Results for crystals of space group P-43m: density, band gap and mean nearest-neighbour distance

This table holds density, band gap and mean nearest-neighbour distance for 6 crystals of space group P-43m. The values come from r2SCAN calculations run in GPAW.

```
crystal	density (g/cm³)	band gap (eV)	mean nearest-neighbour distance (Å)
Sn7C	5.920	0.00	2.502
Hg4SeS3	7.477	0.00	2.593
Mg3Cu3Sb4	5.145	0.00	2.673
Si7Sn	3.005	0.41	2.402
Al3InSb4	4.627	1.21	2.696
Mg4TeSe3	3.417	2.71	2.615
```

Crystals with a higher density mostly have a smaller band gap. Compare Al3InSb4 with Si7Sn. With 4.627 g/cm³, Al3InSb4 has a higher density than Si7Sn (3.005 g/cm³), and still its band gap of 1.21 eV is larger than that of Si7Sn, which is 0.41 eV.